### Films with (001) faces that contain oxygen: mean nearest-neighbour distance and surface energy

Here we collect 10 films with (001) faces that contain oxygen together with their mean nearest-neighbour distance and surface energy. Every value was calculated with rigid-ion Morse, using LAMMPS 22 Jul 2025.

| crystal | crystal structure | film | mean nearest-neighbour distance (Å) | surface energy (J/m²) |
|---|---|---|---|---|
| MgSiO3(001) | C2/m | 5.5 Å | 1.660 | 1.39 |
| Si3GeO8(001) | Immm | 9.1 Å | 1.744 | 1.94 |
| Al4GeO8(001) | C2/m | 22.7 Å | 1.753 | 2.42 |
| ZrGeO4(001) | I4_1/a | 10.5 Å | 1.822 | 1.44 |
| TiGeO4(001) | P2_1/c | 7.4 Å | 1.845 | 1.92 |
| ScAlO3(001) | Pnma | 7.5 Å | 1.919 | 2.26 |
| TiO2(001) | I4_1/amd | 9.7 Å | 1.920 | 1.31 |
| ZnSnO3(001) | C2/m | 6.0 Å | 1.954 | 1.07 |
| Sc2SnO5(001) | Cmcm | 10.4 Å | 2.006 | 1.38 |
| SrMgO2(001) | Pnma | 5.4 Å | 2.063 | 1.07 |

Take ScAlO3(001) and TiO2(001): their mean nearest-neighbour distances (1.919 Å and 1.920 Å) are close, while their surface energies (2.26 J/m² and 1.31 J/m²) are clearly apart. The mean nearest-neighbour distance and the surface energy tend to move in opposite directions: crystals with a larger mean nearest-neighbour distance usually have a lower surface energy. ScAlO3(001) and MgSiO3(001) go against the tendency. Although the mean nearest-neighbour distance of ScAlO3(001) is larger (1.919 Å versus 1.660 Å), its surface energy is higher than that of MgSiO3(001) (2.26 J/m² versus 1.39 J/m²). Averaged over the 4 crystals that contain germanium, the surface energy is 1.93 J/m², compared with 1.41 J/m² for the remaining crystals.